Minimum direct gap, electron affinity and ionisation energy across films that contain strontium

The table lists the minimum direct gap, electron affinity and ionisation energy of 13 films that contain strontium, calculated with HSE06@PBE in GPAW. The structures used here are those obtained from an earlier relaxation with r2SCAN.

| crystal | crystal structure | film | minimum direct gap (eV) | electron affinity (eV) | ionisation energy (eV) |
|---|---|---|---|---|---|
| SrF2(110) | fluorite | 8.2 Å | 7.50 | 0.83 | 8.3 |
| Sr2SeS(110) | P4/mmm | 9.3 Å | 3.48 | 1.71 | 5.2 |
| Sr3P4(010) | Fdd2 | 4.3 Å | 2.03 | 1.56 | 3.6 |
| Sr3As4(010) | Fdd2 | 4.4 Å | 1.75 | 2.10 | 3.8 |
| SrWO4(001) | I4_1/a | 5.9 Å | 6.34 | 1.92 | 8.3 |
| SrBi2O6(11-20) | P-31m | 5.6 Å | 2.47 | 5.95 | 8.4 |
| SrS(110) | rock salt | 12.7 Å | 3.14 | 1.70 | 4.8 |
| BaSrF4(100) | P4/nmm | 4.2 Å | 7.71 | 0.94 | 8.6 |
| SrGaSiH(11-20) | P3m1 | 4.2 Å | 1.59 | 2.96 | 4.1 |
| SrZn2N2(11-20) | P-3m1 | 7.1 Å | 1.40 | 2.85 | 4.2 |
| SrCl2(100) | Pnnm | 6.6 Å | 6.43 | 2.07 | 8.5 |
| SrH2(001) | Pnma | 10.8 Å | 4.03 | 1.03 | 5.1 |
| SrAgSF(100) | P4/nmm | 6.1 Å | 1.63 | 2.77 | 4.4 |

Among the crystals listed, SrBi2O6(11-20) has the largest electron affinity (5.95 eV) and SrF2(110) the smallest (0.83 eV). Crystals with a larger minimum direct gap tend to have a smaller electron affinity. The tendency does not hold for SrCl2(100) and Sr3P4(010). Although SrCl2(100) has a larger minimum direct gap (6.43 eV, against 2.03 eV for Sr3P4(010)), its electron affinity of 2.07 eV is larger than the 1.56 eV of Sr3P4(010).